### Calculated distance to the site's neighbours, density of states near the Fermi level and substitution energy of point defects in crystals that contain aluminium

This table lists the distance to the site's neighbours, density of states near the Fermi level and substitution energy of 11 point defects in crystals that contain aluminium. All values were calculated with r2SCAN in VASP.

| crystal | crystal structure | defect | mean distance to neighbours (Å) | DOS within 0.4 eV of the Fermi level (states/eV per atom) | substitution energy (eV) |
|---|---|---|---|---|---|
| AlCo | CsCl type | Pb-doped, cell of 32 atoms | 2.538 | 0.6 | 4.161 |
| AlNi | CsCl type | Mn-doped, cell of 32 atoms | 2.473 | 0.5 | 1.427 |
| AlIr | CsCl type | Mn-doped, cell of 32 atoms | 2.513 | 0.1 | 1.111 |
| MnAl2Ni3 | P4/mmm | Fe-doped, cell of 24 atoms | 2.479 | 0.5 | 0.842 |
| Al6CuPt | P4/mmm | In-doped, cell of 32 atoms | 2.923 | 0.3 | 0.760 |
| Ti4Nb3Al9 | P4/mmm | V-doped, cell of 32 atoms | 2.799 | 0.6 | 0.666 |
| MnAl12 | Im-3 | Ge-doped, cell of 26 atoms | 2.775 | 0.3 | 0.471 |
| TiAl6W | C2/m | Hf-doped, cell of 48 atoms | 2.815 | 0.3 | 0.302 |
| La3Al11 | Immm | Zn-doped, cell of 28 atoms | 3.085 | 0.3 | 0.096 |
| Al7Co | P2/m | Cu-doped, cell of 32 atoms | 2.772 | 0.4 | -0.207 |
| Ti4AlAsC2 | P-6m2 | Si-doped, cell of 32 atoms | 2.972 | 0.5 | -0.282 |

Start with the extremes. Zn-doped La3Al11 has the largest distance to the site's neighbours in the table, at 3.085 Å. Mn-doped AlNi has the smallest, at 2.473 Å. Now compare substitution energy and distance to the site's neighbours. Crystals with a higher substitution energy mostly have a smaller distance to the site's neighbours. This is a tendency, not a strict rule. Here is a case that breaks the rule. In-doped Al6CuPt has a substitution energy of 0.760 eV, Cu-doped Al7Co one of -0.207 eV. So the substitution energy is higher for In-doped Al6CuPt. Its distance to the site's neighbours is 2.923 Å, though, and that is larger than 2.772 Å for Cu-doped Al7Co. Pb-doped AlCo and Fe-doped MnAl2Ni3 likewise go against the tendency. With 4.161 eV, Pb-doped AlCo has a higher substitution energy than Fe-doped MnAl2Ni3, which has 0.842 eV. But the distance to the site's neighbours of Pb-doped AlCo is larger: 2.538 Å, compared with 2.479 Å for Fe-doped MnAl2Ni3.

These are neutral defects. Their energies are given for atoms exchanged with the pure elements.